This table covers 12 crystals of three elements. It gives their longitudinal speed of sound and shear modulus, calculated with PET-OMat-S. The program was UPET 0.3.1. Mean atomic mass comes from the chemical formula alone, not from the calculations.

| crystal | longitudinal speed of sound (km/s) | mean atomic mass (u) | shear modulus (GPa) |
|---|---|---|---|
| HfTi7N8 (P2/m) | 8.5 | 39.10 | 152.0 |
| YSc2N3 (I4/mmm) | 8.5 | 36.81 | 133.6 |
| Co5RhMo2 (Amm2) | 6.2 | 73.68 | 118.7 |
| Al3GaCo4 (Im-3m) | 6.6 | 48.30 | 90.6 |
| Al2NiPt (P2_1) | 5.4 | 76.93 | 77.5 |
| Co2Si3Ge (Pn-3m) | 6.5 | 45.79 | 63.4 |
| TiTaC (R3m) | 4.9 | 80.28 | 48.8 |
| ZrHf3Mn8 (P3m1) | 4.4 | 88.85 | 39.9 |
| AlInP2 (P3m1) | 5.8 | 50.94 | 38.0 |
| In2NiAu (P2/m) | 3.6 | 121.33 | 28.9 |
| TiCuAg2 (P3m1) | 4.0 | 81.79 | 23.9 |
| MgZn7Si4 (P-43m) | 4.4 | 49.53 | 20.1 |

As a rule, the longitudinal speed of sound is lower where the mean atomic mass is higher. The rule is not strict. An exception: Al2NiPt has a higher mean atomic mass than MgZn7Si4 (76.93 u against 49.53 u). Its longitudinal speed of sound is higher all the same (5.4 km/s against 4.4 km/s).